The table below lists the effective hole mass, minimum direct gap and effective electron mass of 9 crystals that contain boron, calculated with SCAN in VASP 6.6.1. The structures were not relaxed in these runs. They had been relaxed earlier with r2SCAN.

| crystal | hole mass (mₑ) | minimum direct gap (eV) | electron mass (mₑ) |
|---|---|---|---|
| Al5B2As7 (R3m) | 0.22 | 0.7 | 0.1 |
| InBN2 (R3m) | 0.35 | 1.1 | 0.2 |
| AlBP2 (P3m1) | 0.43 | 1.3 | 0.4 |
| GaBAsP (R3m) | 0.22 | 1.5 | 0.3 |
| LaScB2Se6 (R-3) | 0.56 | 2.1 | 1.1 |
| LaScB2S6 (R-3) | 0.73 | 2.4 | 1.1 |
| KBe2BBr2O3 (R32) | 1.56 | 5.4 | 0.4 |
| KBe2BH2O3 (R32) | 1.98 | 5.6 | 0.7 |
| KBe2BCl2O3 (R32) | 2.07 | 6.3 | 0.5 |

In most cases, the crystals with the larger effective hole mass also showed the larger minimum direct gap. The trend did not hold for InBN2 compared with GaBAsP. Although InBN2 had the larger effective hole mass (0.35 mₑ versus 0.22 mₑ), its minimum direct gap (1.1 eV) was smaller than that of GaBAsP (1.5 eV). The mean effective hole mass was 1.87 mₑ among the 3 crystals that contain potassium and 0.42 mₑ among the rest.